# Table of mean nearest-neighbour distance, density and net spin moment per atom for crystals of four elements

I used SIESTA 5.4.2 with PBEsol to calculate the mean nearest-neighbour distance, density and net spin moment per atom of 6 crystals of four elements, and the table lists the results.

<table>
<tr><th>crystal</th><th>mean nearest-neighbour distance (Å)</th><th>density (g/cm³)</th><th>net moment per atom (μB)</th></tr>
<tr><td>Mn2CdSe2S (Imm2)</td><td>2.457</td><td>4.600</td><td>1.665</td></tr>
<tr><td>MnMoAsP (P3m1)</td><td>2.375</td><td>7.490</td><td>0.505</td></tr>
<tr><td>FeRuSb2O6 (C2/m)</td><td>1.987</td><td>6.786</td><td>0.423</td></tr>
<tr><td>SrFePb2S6 (I-42m)</td><td>2.524</td><td>4.813</td><td>0.372</td></tr>
<tr><td>LaCoPS (P4/nmm)</td><td>2.538</td><td>6.106</td><td>0.093</td></tr>
<tr><td>CaMn2AlBi4 (P4mm)</td><td>2.906</td><td>8.431</td><td>0.001</td></tr>
</table>

The net spin moment per atom ranges from 0.001 μB for CaMn2AlBi4 to 1.665 μB for Mn2CdSe2S. Where one crystal has a larger net spin moment per atom than another, its mean nearest-neighbour distance is in most cases smaller. Mn2CdSe2S does not fit this tendency: its net spin moment per atom is larger than that of FeRuSb2O6 (1.665 μB against 0.423 μB), yet its mean nearest-neighbour distance is larger (2.457 Å against 1.987 Å).